Point defects in crystals that contain nitrogen and their calculated distance to the site's neighbours and density of states near the Fermi level

The table lists the distance to the site's neighbours and density of states near the Fermi level of 16 point defects in crystals that contain nitrogen, as calculated with PBEsol in VASP.

| crystal | crystal structure | defect | mean distance to neighbours (Å) | DOS within 0.4 eV of the Fermi level (states/eV per atom) |
|---|---|---|---|---|
| ZrHf2Ti4N7 | I4mm | 14.3% Cl | 2.76 | 0.420 |
| Zr2CN | P4/mmm | 8.33% Hf | 2.30 | 0.247 |
| TaNbN2 | P3m1 | 11.1% Mo | 2.18 | 0.185 |
| InN | rock salt | S-doped, cell of 32 atoms | 2.52 | 0.054 |
| ZrTiCN | R3m | Ge-doped, cell of 32 atoms | 2.42 | 0.350 |
| TiN | I4/mmm | 25% C, −0.75% biaxial strain in the (001) plane | 2.08 | 0.335 |
| WN | WC type | 25% Sb | 2.36 | 0.363 |
| Zr2Ti3N5 | R-3m | 20% P | 2.56 | 0.443 |
| Nb4WCN4 | P3m1 | P-doped, cell of 40 atoms | 2.33 | 0.235 |
| Zr4Hf3C2N5 | I4mm | 10% O | 2.30 | 0.284 |
| Hf4CN3 | C2/m | 25% Zr | 2.29 | 0.268 |
| ZrHfN2 | P-6m2 | 5.56% Se | 2.46 | 0.260 |
| TaMoCN | R3m | F-doped, cell of 28 atoms | 2.50 | 0.384 |
| Nb3CN2 | I4/mmm | 3.7% Ta | 2.17 | 0.451 |
| WMo3N4 | P-3m1 | C-doped, cell of 32 atoms | 2.16 | 0.377 |
| Zr2HfN3 | P-3m1 | O-doped, cell of 24 atoms | 2.33 | 0.311 |

Of all entries, the distance to the site's neighbours is largest for ZrHf2Ti4N7 with 14.3% Cl (2.76 Å) and smallest for TiN with 25% C (2.08 Å). For these crystals, the density of states near the Fermi level cannot be judged from the distance to the site's neighbours, as no clear trend is seen. Although S-doped InN and F-doped TaMoCN have almost equal distances to the site's neighbours, 2.52 Å and 2.50 Å, their densities of states near the Fermi level are clearly different, at 0.054 states/eV per atom and 0.384 states/eV per atom. The mean distance to the site's neighbours amounts to 2.23 Å among the 3 crystals that contain niobium and to 2.39 Å among the rest.